The table lists the change in volume per atom, distance to the site's neighbours and density of states near the Fermi level of 6 point defects in crystals that contain tin, as calculated with HSE06 in the unnamed code.

| crystal | crystal structure | defect | change in volume (%) | mean distance to neighbours (Å) | DOS within 0.4 eV of the Fermi level (states/eV per atom) |
|---|---|---|---|---|---|
| AuSn | NiAs type | 12.5% Si | -2.99 | 2.6336 | 0.3 |
| RhSn2 | I4/mcm | Bi-doped, cell of 24 atoms | 1.11 | 3.2549 | 0.3 |
| InNi3Sn2 | P6/mmm | Pb-doped, cell of 36 atoms | 0.39 | 2.6610 | 0.3 |
| Ag2HgSnTe2Se2 | Fmm2 | In-doped, cell of 32 atoms | -0.45 | 2.6990 | 0.2 |
| La3SnO3 | C2/m | As-doped, cell of 28 atoms | 3.68 | 2.8664 | 0.2 |
| CuSn2Sb3 | Cc | Ge-doped, cell of 36 atoms | -1.07 | 2.6995 | 0.1 |

With 3.68 %, the change in volume per atom of As-doped La3SnO3 is the largest in the table. That of AuSn with 12.5% Si, -2.99 %, is the smallest. A larger distance to the site's neighbours is in general accompanied by a larger change in volume per atom. An exception is formed by Ge-doped CuSn2Sb3 and Pb-doped InNi3Sn2: Ge-doped CuSn2Sb3 has the larger distance to the site's neighbours (2.6995 Å against 2.6610 Å), yet its change in volume per atom is smaller (-1.07 % against 0.39 %).